Estimated Vickers hardness and bulk modulus of crystals that contain carbon

MACE-MPA-0 calculations in MACE gave the estimated Vickers hardness and bulk modulus listed here for 8 crystals that contain carbon. Unlike the other columns, the mean atomic mass is taken from the formula.

\begin{tabular}{lrrrr}
\hline
crystal & structure & estimated Vickers hardness (GPa) & bulk modulus (GPa) & mean atomic mass (u) \\
\hline
Si8Ge7C & F-43m & 6 & 68 & 47 \\
Si6SnC & Pm & 6 & 75 & 37 \\
SiGe2C3 & Cm & 10 & 140 & 35 \\
Si4SnC5 & I-4 & 20 & 189 & 29 \\
Si9C & R3m & 7 & 88 & 26 \\
Si7SnC8 & P3m1 & 21 & 204 & 26 \\
Si5C & C2/m & 7 & 76 & 25 \\
Si5CN8 & R-3m & 25 & 295 & 19 \\
\hline
\end{tabular}

Bulk modulus and estimated Vickers hardness mostly rise together: a higher bulk modulus usually means a higher estimated Vickers hardness. Of all entries, Si5CN8 has the highest bulk modulus (295 GPa) and Si8Ge7C the lowest bulk modulus (68 GPa).